All values in the following table come from PBE calculations in VASP and give the work function and mean nearest-neighbour distance of 10 films with (110) faces that contain mercury.

| crystal | crystal structure | film | work function (eV) | mean nearest-neighbour distance (Å) |
|---|---|---|---|---|
| ZnHgO2(110) | Cmmm | 12.2 Å | 5.7 | 2.03 |
| LaHg(110) | CsCl type | 13.8 Å | 3.1 | 3.32 |
| MgNi4HgSi2(110) | – | 8 Å, Mg at the surface | 4.1 | 2.41 |
| InNi4HgSi2(110) | – | 8 Å, In at the surface | 4.5 | 2.44 |
| KHg2(110) | Imma | 6.7 Å | 2.8 | 3.31 |
| ZnNi4HgSi2(110) | – | 8 Å, Zn at the surface | 4.5 | 2.41 |
| ZnNi2Hg(110) | – | 8 Å, Hg at the surface | 4.5 | 2.51 |
| LaMgHg2(110) | Heusler | 5.3 Å | 3.6 | 3.17 |
| Ni2HgSi(110) | P4/mmm | 8.1 Å | 4.6 | 2.44 |
| MgHg2(110) | I4/mmm | 8.3 Å | 4.0 | 2.98 |

Looking at the work function, the values span from 2.8 eV for KHg2(110) to 5.7 eV for ZnHgO2(110). On the whole, the mean nearest-neighbour distance runs against the work function: where the work function is larger, the mean nearest-neighbour distance tends to be smaller. InNi4HgSi2(110) and MgNi4HgSi2(110) break the pattern: InNi4HgSi2(110) has the larger work function of the two (4.5 eV versus 4.1 eV), and still its mean nearest-neighbour distance (2.44 Å) is larger than that of MgNi4HgSi2(110) (2.41 Å). Ni2HgSi(110) and ZnNi4HgSi2(110) also go against the tendency. The work function of Ni2HgSi(110) is larger at 4.6 eV, compared with 4.5 eV for ZnNi4HgSi2(110), but its mean nearest-neighbour distance is larger, 2.44 Å against 2.41 Å. Taken as a group, the 3 crystals that contain zinc have a mean work function of 4.9 eV, the others one of 3.8 eV.